### Formation energy and electronic permittivity of crystals that contain lithium

The table gives formation energy and electronic permittivity for 12 crystals that contain lithium, calculated with PBEsol in VASP. Mean atomic mass needs no calculation and is derived from the formula.

| crystal | formation energy (eV/atom) | mean atomic mass (u) | electronic relative permittivity |
|---|---|---|---|
| Li2TiO3 (Immm) | -2.728 | 18.29 | 5.45 |
| Na5Li3Te4 (P-43m) | -0.906 | 53.85 | 4.57 |
| LiScO2 (I4_1/amd) | -3.099 | 20.97 | 4.32 |
| Li2CdSiO4 (Pmm2) | -1.989 | 27.30 | 4.08 |
| LiAsO3 (R-3c) | -1.387 | 25.97 | 3.89 |
| Li6BrClO2 (P4/mmm) | -1.830 | 18.90 | 3.47 |
| Li8SO3 (Pm-3m) | -1.649 | 11.30 | 3.35 |
| CsRbLiInCl6 (F-43m) | -1.697 | 55.28 | 3.15 |
| NaLi3C2O6 (C2/m) | -1.819 | 13.65 | 2.47 |
| Li2ZnCdF6 (R3) | -2.508 | 30.57 | 2.47 |
| NaLiCO3 (C2/m) | -1.779 | 14.99 | 2.43 |
| LiBrF6 (R-3) | -1.480 | 25.10 | 2.25 |

No clear link between formation energy and electronic permittivity appears here.